Crystals that contain silicon: calculated net spin moment per atom and degree of spin polarisation near the Fermi level

The table lists the net spin moment per atom and degree of spin polarisation near the Fermi level of 11 crystals that contain silicon. We calculate all values with PBEsol in FLEUR. The crystal structures come from a prior relaxation with PBE.

| crystal | net moment per atom (μB) | degree of spin polarisation (%) |
|---|---|---|
| MnCo2Si (Heusler) | 1.25 | 99 |
| TbRhSi3 (I4mm) | 1.16 | 81 |
| Mn2FeSiC (P4/mmm) | 0.41 | 45 |
| Mn3FeSi4 (R3) | 0.35 | 44 |
| LaFeSi (I4_1md) | 0.53 | 42 |
| La2FeMoSi2 (P-4m2) | 0.33 | 23 |
| Mn3CoSi4 (R3) | 0.19 | 13 |
| CrSi2 (fluorite) | 0.86 | 9 |
| Hf2CoNi3Si4 (C222) | 0.08 | 2 |
| Al3Co4Si (R3) | 0.12 | 1 |
| FeSi (NiAs type) | 0.36 | 0 |

The table spans net spin moment per atom values between 0.08 μB, for Hf2CoNi3Si4, and 1.25 μB, for MnCo2Si. The net spin moment per atom and the degree of spin polarisation near the Fermi level follow a common trend: where the net spin moment per atom is larger, the degree of spin polarisation near the Fermi level is usually higher too. CrSi2 and Mn3FeSi4 illustrate a departure: the net spin moment per atom is 0.86 μB for CrSi2 and 0.35 μB for Mn3FeSi4, but the degree of spin polarisation near the Fermi level of CrSi2 (9 %) is lower than that of Mn3FeSi4 (44 %).